**Crystals of space group P3m1 that contain carbon: density, minimum direct gap and lattice parameter a**

This table lists the density, minimum direct gap and lattice parameter a of 7 crystals of space group P3m1 that contain carbon, calculated with SCAN in VASP 6.6.1.

```
crystal,density (g/cm³),minimum direct gap (eV),a (Å)
Zr2Si3C5,4.28,1.1,3.27
HfSiC2,7.39,1.6,3.35
ZrSiC2,4.47,1.1,3.37
Hf2Si3C5,6.71,1.7,3.26
TiSiC2,3.57,1.2,3.23
Si4SnC5,4.24,2.7,3.17
ZrSi4C5,3.83,1.3,3.16
```

Within the table, the lattice parameter a is largest for ZrSiC2, at 3.37 Å, and smallest for ZrSi4C5, at 3.16 Å. Crystals with a higher density tend to have a larger lattice parameter a as well, although the relation is not strict. One case that departs from this is HfSiC2, whose density of 7.39 g/cm³ exceeds the 4.47 g/cm³ of ZrSiC2, while its lattice parameter a of 3.35 Å is smaller than the 3.37 Å of ZrSiC2. For TiSiC2 3.23 Å, ZrSiC2 3.37 Å, HfSiC2 3.35 Å, where one element descends its group, the lattice parameter a follows no single direction.